Crystals that contain niobium: mean nearest-neighbour distance and formation energy

Listed below are the mean nearest-neighbour distance and formation energy of 7 crystals that contain niobium. All values were calculated with PBEsol using VASP.

| crystal | structure | mean nearest-neighbour distance (Å) | formation energy (eV/atom) |
|---|---|---|---|
| ScNbSi2Te8 | Cm | 2.6812 | -0.3728 |
| NbGaS4 | R-3m | 2.5245 | -0.4684 |
| TaNbMoP3 | Amm2 | 2.4861 | -0.9511 |
| Ta2Nb3P5 | Immm | 2.4568 | -0.6138 |
| Zr3NbO8 | Pmmm | 2.1679 | -3.2410 |
| Ta3NbAl4O16 | Immm | 1.9412 | -2.9588 |
| Zr2NbAlO8 | I-4 | 1.8946 | -3.2245 |

Among the crystals listed, the formation energy is highest for ScNbSi2Te8 at -0.3728 eV/atom and lowest for Zr3NbO8 at -3.2410 eV/atom. Crystals with a larger mean nearest-neighbour distance tend to have a higher formation energy as well.

This does not hold for TaNbMoP3 and Ta2Nb3P5. The mean nearest-neighbour distance of TaNbMoP3 is larger, 2.4861 Å against 2.4568 Å, while its formation energy is lower, -0.9511 eV/atom against -0.6138 eV/atom. Averaged over the 3 crystals that contain oxygen, the formation energy is -3.1414 eV/atom. Over the other crystals it is -0.6015 eV/atom.